# Results on maximum shift of a host atom and outward shift of the neighbours for nitrogen vacancies

The table below lists maximum shift of a host atom and outward shift of the neighbours for 12 nitrogen vacancies, all calculated at the PBEsol level with GPAW.

<table>
<tr><th>crystal</th><th>crystal structure</th><th>defect</th><th>max. shift of a host atom (Å)</th><th>mean outward shift of neighbours (Å)</th></tr>
<tr><td>HfN</td><td>rock salt</td><td>N vacancy, cell of 31 atoms</td><td>0.0</td><td>0.00</td></tr>
<tr><td>Ge3N4</td><td>I-43d</td><td>N vacancy, cell of 27 atoms</td><td>0.1</td><td>−0.10</td></tr>
<tr><td>Si3GeSn2N8</td><td>Pm</td><td>N vacancy (site 6 of 8), cell of 27 atoms</td><td>0.2</td><td>−0.11</td></tr>
<tr><td>Al2B3N5</td><td>C2</td><td>N vacancy (site 2 of 3), cell of 29 atoms</td><td>0.2</td><td>0.14</td></tr>
<tr><td>B2PN</td><td>P3m1</td><td>N vacancy, cell of 35 atoms</td><td>1.7</td><td>−0.39</td></tr>
<tr><td>Si5GeN8</td><td>Pm</td><td>N vacancy (site 5 of 8), cell of 27 atoms</td><td>0.2</td><td>−0.09</td></tr>
<tr><td>YMo4N5</td><td>P4/mmm</td><td>N vacancy (4-fold site), cell of 29 atoms</td><td>0.3</td><td>−0.13</td></tr>
<tr><td>Cu3N</td><td>ReO3 type</td><td>N vacancy, cell of 31 atoms</td><td>0.1</td><td>−0.11</td></tr>
<tr><td>Ge2N2O</td><td>Cmc2_1</td><td>N vacancy, cell of 29 atoms</td><td>0.3</td><td>−0.11</td></tr>
<tr><td>TiPN3</td><td>Amm2</td><td>N vacancy (next to 1 P), cell of 29 atoms</td><td>0.3</td><td>−0.19</td></tr>
<tr><td>Ti2AlN</td><td>P6_3/mmc</td><td>N vacancy, cell of 31 atoms</td><td>0.1</td><td>0.05</td></tr>
<tr><td>Ge2SiN4</td><td>P2_1/m</td><td>N vacancy (site 2 of 4), cell of 27 atoms</td><td>0.4</td><td>−0.11</td></tr>
</table>

Where the maximum shift of a host atom is larger, the outward shift of the neighbours is usually smaller. Against this trend, the N vacancy in Al2B3N5 has a larger maximum shift of a host atom than the N vacancy in Ge3N4 (0.2 Å and 0.1 Å), but its outward shift of the neighbours of 0.14 Å is larger than the −0.10 Å of the N vacancy in Ge3N4.